### A look at change in volume per atom, distance to the site's neighbours and substitution energy in point defects in crystals that contain tellurium

The table below lists the change in volume per atom, distance to the site's neighbours and substitution energy of 11 point defects in crystals that contain tellurium, all calculated with MACE-MPA-0+D3(BJ) in MACE 0.3.16.

```
crystal,crystal structure,defect,change in volume (%),mean distance to neighbours (Å),substitution energy (eV)
MoTeS,P6_3mc,"N-doped, cell of 24 atoms",-1.859,2.01,2.1
Ga2In2TeSe3,P3m1,"Sb-doped, cell of 32 atoms",0.447,2.77,1.5
Ga4TeSe2S,P3m1,"Bi-doped, cell of 32 atoms",-0.603,2.70,1.0
Al4TeSe2S,P3m1,"Si-doped, +0.75% biaxial strain in the (0001) plane, cell of 32 atoms",-0.572,2.42,1.0
MnCdTe2,Cm,"P-doped, cell of 32 atoms",-2.432,2.43,0.5
CdTe,P3_121,"Hg-doped, cell of 24 atoms",-0.028,2.87,0.5
Mo4TeSe5S2,P3m1,"Cl-doped, cell of 36 atoms",0.851,2.54,0.4
Zn3Cd3TeSe5,P3m1,"I-doped, cell of 36 atoms",1.784,2.90,0.4
InTe,P6_3/mmc,"Zn-doped, cell of 32 atoms",-0.507,2.67,0.3
Hg2TeSe,R3m,"Cu-doped, cell of 28 atoms",-3.082,2.49,0.2
As2Te3,C2/m,"I-doped, cell of 30 atoms",0.703,3.20,-0.4
```

Here change in volume per atom and distance to the site's neighbours go hand in hand. Where the change in volume per atom is larger, the distance to the site's neighbours is usually larger too. Compare Cl-doped Mo4TeSe5S2 with Hg-doped CdTe. Cl-doped Mo4TeSe5S2 has a larger change in volume per atom, 0.851 % against -0.028 %, and still its distance to the site's neighbours, at 2.54 Å, is smaller than that of Hg-doped CdTe, at 2.87 Å. N-doped MoTeS and Cu-doped Hg2TeSe break the pattern too: N-doped MoTeS has the larger change in volume per atom (-1.859 % against -3.082 %), yet its distance to the site's neighbours is smaller than that of Cu-doped Hg2TeSe (2.01 Å against 2.49 Å). No crystal in the table exceeds the change in volume per atom of I-doped Zn3Cd3TeSe5, at 1.784 %, and none falls below that of Cu-doped Hg2TeSe, at -3.082 %. Defect energies here describe neutral defects, where atoms are exchanged with the pure elements.